# Calculated distance to the site's neighbours and substitution energy for point defects in crystals that contain gallium

We calculated the distance to the site's neighbours and substitution energy of 13 point defects in crystals that contain gallium with PBE in the unnamed plane-wave code. The table gives the values.

\begin{tabular}{lrrrr}
\hline
crystal & crystal structure & defect & mean distance to neighbours (Å) & substitution energy (eV) \\
\hline
AlGa5As6 & R3 & Si-doped, cell of 24 atoms & 2.4278 & 1.5 \\
GaInAsP & Cm & Si-doped, cell of 32 atoms & 2.4825 & 1.3 \\
Ga5InN6 & P3m1 & As-doped, cell of 36 atoms & 2.3237 & 2.1 \\
Al2Ga2AsPN2 & P2 & Si-doped, cell of 32 atoms & 2.3963 & 1.9 \\
Al3GaIn2N6 & P3m1 & Se-doped, cell of 36 atoms & 2.4992 & 1.8 \\
Ga2HgS4 & I-4 & Al-doped, cell of 35 atoms & 2.3132 & -0.9 \\
Al3Ga2 & C2/m & Zn-doped, cell of 30 atoms & 2.8805 & 0.1 \\
GaInO3 & Cm & F-doped, cell of 30 atoms & 2.0625 & -0.3 \\
GaAs & NiAs type & Si-doped, cell of 36 atoms & 2.6162 & 0.3 \\
GaIn5N6 & Pmm2 & Se-doped, cell of 24 atoms & 2.5919 & 0.4 \\
ScGa2N3 & P6\_3mc & As-doped, cell of 48 atoms & 2.3991 & 1.7 \\
AlGaCu2O4 & P-3m1 & Na-doped, cell of 32 atoms & 2.0522 & -1.0 \\
GaInP2 & C2/m & Se-doped, cell of 36 atoms & 2.7878 & -1.0 \\
\hline
\end{tabular}

Although their distance to the site's neighbours was almost equal, at 2.3237 Å for As-doped Ga5InN6 and 2.3132 Å for Al-doped Ga2HgS4, the substitution energy differed clearly, with 2.1 eV for As-doped Ga5InN6 and −0.9 eV for Al-doped Ga2HgS4. The substitution energy did not follow the distance to the site's neighbours in any clear way across these crystals. The 5 crystals that contain nitrogen had a mean substitution energy of 1.6 eV, against 0.0 eV for the remaining crystals.